The table below collects the Young's modulus, mean nearest-neighbour distance and Debye temperature for 10 crystals of three elements, computed with PBEsol in VASP.

| crystal | Young's modulus (GPa) | mean nearest-neighbour distance (Å) | elastic Debye temperature (K) |
|---|---|---|---|
| Rb2TeBr6 (Fm-3m) | 16.71 | 2.943 | 127.3 |
| Cs2HgO2 (I4/mmm) | 25.69 | 2.330 | 140.4 |
| HgCdTe2 (P6_3mc) | 36.63 | 2.815 | 144.7 |
| Cs2Pb2O3 (R-3m) | 35.46 | 2.465 | 164.6 |
| Ga2HgSe4 (I-4) | 51.30 | 2.457 | 204.8 |
| InAgS2 (I-42d) | 44.93 | 2.486 | 210.8 |
| Sr2PBr (R-3m) | 50.79 | 3.059 | 242.5 |
| CaPd2Ge2 (I4/mmm) | 81.07 | 2.642 | 258.3 |
| MgNbPt2 (P4/mmm) | 247.02 | 2.775 | 355.9 |
| Al2AsP (P2_1/m) | 96.97 | 2.368 | 421.6 |

Nothing in the table has a Debye temperature above that of Al2AsP, 421.6 K, or below that of Rb2TeBr6, 127.3 K. Most of the time, the crystal with the higher Debye temperature is also the one with the higher Young's modulus.

Take Cs2Pb2O3 and HgCdTe2, though. The Debye temperature of Cs2Pb2O3 is higher, 164.6 K to 144.7 K, but its Young's modulus, at 35.46 GPa, is lower than the 36.63 GPa of HgCdTe2. On average, the 3 crystals that contain mercury come to a Debye temperature of 163.3 K, while the remaining crystals average 254.4 K.